## Computed longitudinal speed of sound and isotopically pure lattice thermal conductivity at 300 K for crystals that contain oxygen

For 6 crystals that contain oxygen, the longitudinal speed of sound and isotopically pure lattice thermal conductivity at 300 K given in the table were obtained from PET-OMat-S calculations performed with UPET. Unlike the other columns, the mean atomic mass was obtained from the formula rather than from the calculations.

| crystal | structure | longitudinal speed of sound (km/s) | mean atomic mass (u) | lattice thermal conductivity at 300 K, single isotopes (W/(m K)) |
|---|---|---|---|---|
| TiSiO4 | I-4m2 | 9.27 | 23.3 | 18.4 |
| TiO2 | Pbcn | 8.52 | 26.6 | 5.4 |
| CdP2O6 | P-31m | 7.28 | 30.0 | 14.3 |
| Mg2SnO4 | Pbam | 6.73 | 33.0 | 7.0 |
| Ba2TiSnO6 | P4mm | 6.10 | 53.7 | 5.3 |
| Ba2TaAlO6 | Fm-3m | 6.19 | 57.9 | 6.7 |

- The longitudinal speed of sound ranges from 6.10 km/s for Ba2TiSnO6 to 9.27 km/s for TiSiO4.
- A lower mean atomic mass is mostly found in crystals whose longitudinal speed of sound is higher.
- This trend does not hold for every pair, however. Of Ba2TaAlO6 and Ba2TiSnO6, Ba2TaAlO6 has the higher longitudinal speed of sound (6.19 km/s against 6.10 km/s), yet its mean atomic mass (57.9 u) is higher than that of Ba2TiSnO6 (53.7 u).
- A mean longitudinal speed of sound of 7.96 km/s is found for the 3 crystals that contain titanium, against 6.73 km/s for the remaining crystals.